This table covers 7 crystals of space group P4/nmm. For each crystal it gives the longitudinal speed of sound, transverse speed of sound and shear modulus. The values come from calculations with PBEsol, run in VASP.

```
crystal  longitudinal speed of sound (km/s)  transverse speed of sound (km/s)  shear modulus (GPa)
RbMnSb                                2.816                              1.68                 13.7
KMnAs                                 3.454                              2.16                 18.7
NaMnAs                                4.245                              2.55                 29.0
LiMnAs                                4.262                              2.59                 32.9
MgZnO2                                7.528                              4.23                 94.4
ScInN2                                7.383                              4.32                122.0
HfTiC2                                7.345                              4.47                186.0
```

The highest longitudinal speed of sound belongs to MgZnO2. The lowest longitudinal speed of sound belongs to RbMnSb. In most cases, the crystal with the higher longitudinal speed of sound also has the higher shear modulus. MgZnO2 and HfTiC2 go against this tendency. The longitudinal speed of sound of MgZnO2 is higher, at 7.528 km/s against 7.345 km/s. Yet its shear modulus is lower, at 94.4 GPa against 186.0 GPa. Take LiMnAs 4.262 km/s, NaMnAs 4.245 km/s, KMnAs 3.454 km/s. These crystals differ in one element only, which moves down its group. The longitudinal speed of sound falls every time.